# Calculated mean nearest-neighbour distance and density of states near the Fermi level of films with (001) faces

The values in the table come from PBE calculations in SIESTA and give the mean nearest-neighbour distance and density of states near the Fermi level of 12 films with (001) faces.

| crystal | crystal structure | film | mean nearest-neighbour distance (Å) | DOS within 0.2 eV of the Fermi level (states/eV per atom) |
|---|---|---|---|---|
| Cu2Au3(001) | – | 7 Å, Cu at the surface | 2.630 | 0.3 |
| Cu(001) | fcc | 5.3 Å | 2.542 | 0.3 |
| HfN(001) | rock salt | 4.5 Å | 2.262 | 0.4 |
| BaSi(001) | Cmcm | 12.5 Å | 2.917 | 0.4 |
| NiSi(001) | – | 8 Å, Ni at the surface | 2.287 | 0.5 |
| Fe3NiSi4(001) | – | 9 Å, Ni at the surface | 2.292 | 0.6 |
| SrLaI4(001) | – | 9 Å, I at the surface | 3.290 | 0.7 |
| PdF2(001) | rutile | 5.2 Å | 2.000 | 0.9 |
| CaSi(001) | Cmcm | 5.8 Å | 2.759 | 1.1 |
| VNi2(001) | Immm | 15.0 Å | 2.507 | 1.1 |
| CoNi2CuIr(001) | – | 12 Å, Ir at the surface | 2.454 | 1.3 |
| Mo(001) | bcc | 7.9 Å | 2.664 | 1.4 |

Cu(001) and VNi2(001) have nearly the same mean nearest-neighbour distance, 2.542 Å and 2.507 Å, but their density of states near the Fermi level differs clearly: 0.3 states/eV per atom against 1.1 states/eV per atom. In this table, the density of states near the Fermi level does not follow the mean nearest-neighbour distance in any clear way.